Calculated surface energy, minimum direct gap, ionisation energy and electron affinity of films with (100) faces

For 7 films with (100) faces, the table gives the surface energy, minimum direct gap, ionisation energy and electron affinity, as calculated with PBE in ABINIT 10.8.3.

| crystal | crystal structure | film | surface energy (J/m²) | minimum direct gap (eV) | ionisation energy (eV) | electron affinity (eV) |
|---|---|---|---|---|---|---|
| Pb5Te2Se3(100) | C2/m | 6.5 Å | 0.364 | 0.6 | 4.6 | 4.2 |
| LiAgF2(100) | Pmn2_1 | 9.4 Å | 0.277 | 1.7 | 6.0 | 4.8 |
| AlGa4P5(100) | I-4m2 | 7.8 Å | 0.774 | 1.8 | 5.5 | 4.1 |
| HfTiO4(100) | P2_1 | 9.9 Å | 1.228 | 2.4 | 7.3 | 4.9 |
| Li4AgCl5(100) | I4/mmm | 3.7 Å | 0.177 | 3.3 | 6.4 | 3.1 |
| MgZnF4(100) | P-42_1m | 9.5 Å | 0.516 | 4.5 | 9.0 | 4.4 |
| CsClO3(100) | Pmn2_1 | 9.8 Å | 0.121 | 5.3 | 6.2 | 1.1 |

Crystals with a larger electron affinity mostly have a higher surface energy as well. An exception: the electron affinity of LiAgF2(100) is larger than that of AlGa4P5(100) (4.8 eV against 4.1 eV), but its surface energy is lower (0.277 J/m² against 0.774 J/m²). The surface energy is highest for HfTiO4(100) (1.228 J/m²) and lowest for CsClO3(100) (0.121 J/m²).